Computed lattice parameter a and density for a set of crystals of space group Imma that contain tungsten

For 9 crystals of space group Imma that contain tungsten, the lattice parameter a and density were calculated with PET-OMAD-S in UPET. The values are given below. Mean atomic masses are taken from the formulas, not from the calculations.

| crystal | mean atomic mass (u) | a (Å) | density (g/cm³) |
|---|---|---|---|
| ZrTaW | 152.0 | 5.3054 | 13.6 |
| AlCuW | 91.5 | 4.7275 | 11.5 |
| ZrWMo | 123.7 | 5.3190 | 11.4 |
| ZrVW | 108.7 | 5.2524 | 10.6 |
| WSe3 | 105.2 | 7.0848 | 7.8 |
| WSnTe4 | 135.5 | 7.1095 | 7.2 |
| WO3 | 58.0 | 5.3804 | 7.1 |
| WSnSe4 | 103.1 | 6.8112 | 6.8 |
| WSnS4 | 71.8 | 6.5661 | 5.4 |

Lattice parameter a: maximum for WSnTe4 (7.1095 Å), minimum for AlCuW (4.7275 Å). As a rule, the density falls as the lattice parameter a rises in this table. WSnTe4 and WSnS4 run against this. WSnTe4 has the larger lattice parameter a (7.1095 Å against 6.5661 Å), but its density, 7.2 g/cm³, is higher than the 5.4 g/cm³ of WSnS4. ZrWMo (lattice parameter a 5.3190 Å, density 11.4 g/cm³) and WO3 (lattice parameter a 5.3804 Å, density 7.1 g/cm³) match in the one property but not in the other.